Using VASP with PBE+D3(BJ), the mean nearest-neighbour distance and formation energy were calculated for 17 crystals of space group P3m1, and the results are collected below.

```
crystal     mean nearest-neighbour distance (Å)  formation energy (eV/atom)
TaNbSb2C4                                  2.10                       0.703
AlTlAsP                                    2.49                      −0.060
HfTa2SeS5                                  2.50                      −1.247
Ti4TeSe6S                                  2.54                      −1.104
Zr3TiSe4S4                                 2.56                      −1.424
NbWTeSe3                                   2.60                      −0.556
GeSn4Se5S5                                 2.62                      −0.380
ZrHfTeSeS2                                 2.62                      −1.382
Sn3TeSeS4                                  2.65                      −0.394
Sn4TeSe3S4                                 2.67                      −0.390
Zn2BiBr                                    2.68                      −0.099
TaSbAs2Cl2                                 2.68                      −0.240
Sn4TeSeS6                                  2.68                      −0.199
InAgBr4                                    2.82                      −0.624
InAuBr4                                    2.83                      −0.490
Lu2Bi2AsCl                                 2.95                      −0.646
Bi7AsTe4                                   3.07                      −0.072
```

Comparing mean nearest-neighbour distance with formation energy across the table reveals no clear trend. AlTlAsP (mean nearest-neighbour distance 2.49 Å, formation energy −0.060 eV/atom) and HfTa2SeS5 (mean nearest-neighbour distance 2.50 Å, formation energy −1.247 eV/atom) are nearly matched in the first property and distinct in the second.